### Crystals of space group I-42d: band gaps

In the following table, 8 crystals of space group I-42d are compared by their band gaps. These values come from calculations with PBEsol in Quantum ESPRESSO. Before these calculations, the crystal structures were relaxed with PBE, which is another method. The column with the mean atomic mass follows from the formula alone and is not a calculated result.

```
crystal  band gap (eV)  mean atomic mass (u)
SiO2             5.719                    20
Si2GeN4          3.062                    26
ZrSi2N4          2.731                    29
TiSi2N4          2.040                    23
CuInS2           0.000                    61
CuPbP2           0.000                    83
ZnGeAs2          0.000                    72
CuSnP2           0.000                    61
```

The 4 crystals that contain silicon have a mean band gap of 3.388 eV, while the others have a mean band gap of 0.000 eV. As a rough trend, the mean atomic mass is lower for crystals whose band gap is larger. Si2GeN4 departs from this tendency: its band gap is larger than that of TiSi2N4 (3.062 eV against 2.040 eV), yet its mean atomic mass is higher (26 u against 23 u).

The band gaps from PBEsol are usually below the measured band gaps.